Bulk modulus, band gap and shear modulus across a set of crystals of space group Pm

This update covers 13 crystals of space group Pm, with the bulk modulus, band gap and shear modulus of each calculated with r2SCAN in the unnamed code.

| crystal | bulk modulus (GPa) | band gap (eV) | shear modulus (GPa) |
|---|---|---|---|
| AlGaIn2O6 | 202.0 | 2.46 | 87.82 |
| Ni3PtSi4 | 183.2 | 0.00 | 90.48 |
| PdPt3Si4 | 183.1 | 0.00 | 75.93 |
| Gd3YSc4O12 | 177.5 | 4.51 | 88.71 |
| Pd3PtSi4 | 169.0 | 0.00 | 73.96 |
| MgScGaSnN4 | 146.6 | 1.67 | 62.51 |
| Si7C | 108.4 | 0.00 | 76.71 |
| Si7Ge | 93.8 | 0.51 | 66.71 |
| Al3GaP4 | 89.7 | 1.96 | 51.58 |
| Si7Pb | 81.6 | 0.00 | 52.39 |
| Al3In3SbAs2P3 | 67.4 | 0.40 | 36.64 |
| Al2In2SbAs3 | 61.1 | 0.84 | 33.40 |
| AlInBiAs | 50.2 | 0.00 | 26.13 |

Where the shear modulus is higher, the bulk modulus is usually higher too. Compare Si7C with Pd3PtSi4. The shear modulus is higher for Si7C (76.71 GPa against 73.96 GPa), but the bulk modulus of Si7C is lower (108.4 GPa against 169.0 GPa).